# Calculated minimum direct gaps for crystals that contain silicon

The 20 crystals that contain silicon in the table come with their minimum direct gaps. These are vdW-DF-cx results from SIESTA 5.4.2. We did not relax the structures again here. They had already been relaxed with PBEsol. Note on the mass column: these values come from the formulas, not from the calculations.

| crystal | minimum direct gap (eV) | mean atomic mass (u) |
|---|---|---|
| SiO2 (P3_221) | 5.98 | 20.03 |
| Li4SiO4 (Cmcm) | 5.42 | 13.32 |
| HfSiO4 (F-43m) | 4.98 | 45.10 |
| LuScSi2O7 (C2) | 4.85 | 35.28 |
| Si3N4 (P31c) | 4.64 | 20.04 |
| Hf2SiGeO8 (I-4) | 4.61 | 48.81 |
| SiGeO4 (C222_1) | 4.38 | 27.45 |
| ZnSiN2 (Pna2_1) | 3.86 | 30.37 |
| Si3N4 (Fd-3m) | 3.33 | 20.04 |
| ZrSi5N8 (I-4) | 3.32 | 24.55 |
| La2Si3N4O3 (P-42_1m) | 3.20 | 38.84 |
| SiC (P6_3mc) | 3.10 | 20.05 |
| Zn2SiGeN4 (P2_1) | 2.88 | 35.94 |
| Hf3Si3N8 (R3) | 2.72 | 52.27 |
| SiGe5N8 (Pm) | 2.55 | 35.95 |
| ZrHf2Si2GeN8 (C2) | 1.77 | 49.22 |
| Si3Ge5 (Cm) | 0.65 | 55.93 |
| MoSiSn (P3_212) | 0.36 | 80.92 |
| Ru8Si7Ge (R3) | 0.31 | 67.36 |
| Ru2SiGe (P2_1) | 0.26 | 75.71 |

In this table, the minimum direct gap tends to drop as the mean atomic mass rises. HfSiO4 and SiC go against this tendency. HfSiO4 has the higher mean atomic mass (45.10 u against 20.05 u), but its minimum direct gap is larger (4.98 eV against 3.10 eV).

The mean atomic mass of Hf2SiGeO8 (48.81 u) is close to that of ZrHf2Si2GeN8 (49.22 u). The minimum direct gap, however, is 4.61 eV for Hf2SiGeO8 and 1.77 eV for ZrHf2Si2GeN8. Of all entries, SiO2 has the largest minimum direct gap, 5.98 eV. Ru2SiGe has the smallest one, 0.26 eV. Among the entries, 7 contain oxygen. Their minimum direct gap averages 4.77 eV, while the other crystals average 2.29 eV. Calculations of this kind do not show whether all of these crystals can be made. Some of them exist only on paper.